Calculated values of densities for 16 crystals of space group P4/mmm follow. Method: r2SCAN, program: VASP. Mean atomic mass needs no calculation. The formula fixes it.

| crystal | mean atomic mass (u) | density (g/cm³) |
|---|---|---|
| CuIr | 127.9 | 16.205 |
| LaAu3 | 182.5 | 13.416 |
| Ta3Cr5 | 100.4 | 12.058 |
| CdHgO2 | 86.2 | 10.330 |
| Cu2AgAuSn2 | 111.6 | 10.198 |
| SrPbO2 | 81.7 | 7.769 |
| ZrMoC2 | 52.8 | 7.572 |
| Sr2NbBiO6 | 57.3 | 6.266 |
| NaNb4O5F | 44.9 | 5.767 |
| Sr2TiSnO6 | 43.8 | 5.714 |
| LaAl2FeO6 | 34.5 | 5.663 |
| NaBiS2 | 74.0 | 5.400 |
| K2TiMoO6 | 31.8 | 4.374 |
| CaYAsS | 59.0 | 4.074 |
| VO2F | 25.5 | 3.386 |
| Rb2IBr | 94.4 | 3.372 |

The density and the mean atomic mass tend to increase together across the table. The trend breaks for NaNb4O5F and Rb2IBr. Although the density of NaNb4O5F is higher, at 5.767 g/cm³ against 3.372 g/cm³, its mean atomic mass of 44.9 u is lower than the 94.4 u of Rb2IBr. Density is mean atomic mass divided by volume per atom. For Rb2IBr the atoms are heavier than for NaNb4O5F, but the volume per atom is 46.5 Å³ against 12.9 Å³. The larger volume is why Rb2IBr ends up less dense. The density barely differs between VO2F (3.386 g/cm³) and Rb2IBr (3.372 g/cm³). The mean atomic mass does: 25.5 u against 94.4 u. CuIr has the highest density in the table, 16.205 g/cm³, and Rb2IBr the lowest, 3.372 g/cm³.